The table lists the basal-plane phonon-limited resistivity at 300 K and Poisson's ratio of 14 crystals that contain carbon, all calculated with PBEsol in the unnamed code.

```
crystal             basal-plane phonon-limited resistivity at 300 K (μΩ cm)  Poisson's ratio
ZrHfC2 (P4/mmm)                                                          16            0.204
Zr3HfAl2C2 (P3m1)                                                        14            0.202
Ti3AlC2 (P6_3/mmc)                                                       12            0.182
Ti2CN (P4/mmm)                                                           15            0.205
TaMoC2 (P-6)                                                             75            0.309
ZrTaCN (P3m1)                                                            26            0.258
Hf2TaC2N (P3m1)                                                          28            0.222
TiAlWC (P-3m1)                                                           13            0.213
V2GaC (R-3m)                                                             20            0.273
Nb4VC2N3 (P-6m2)                                                         26            0.262
Ta2Nb4C3 (P-3m1)                                                         27            0.319
ZrWC2 (P-6m2)                                                            31            0.277
HfTi2CN2 (P-3m1)                                                         14            0.215
HfMoCO (P3m1)                                                            42            0.293
```

On the whole, the basal-plane phonon-limited resistivity at 300 K is higher where the Poisson's ratio is higher, although the rule is not strict. V2GaC and Hf2TaC2N provide a counterexample. The Poisson's ratio of V2GaC is higher (0.273 against 0.222), but the basal-plane phonon-limited resistivity at 300 K of V2GaC is lower (20 μΩ cm against 28 μΩ cm). Among these crystals, Ti3AlC2 has the lowest Poisson's ratio, 0.182, and Ta2Nb4C3 the highest, 0.319. These results say nothing about whether every crystal listed can be synthesised, and some are known only as computed structures.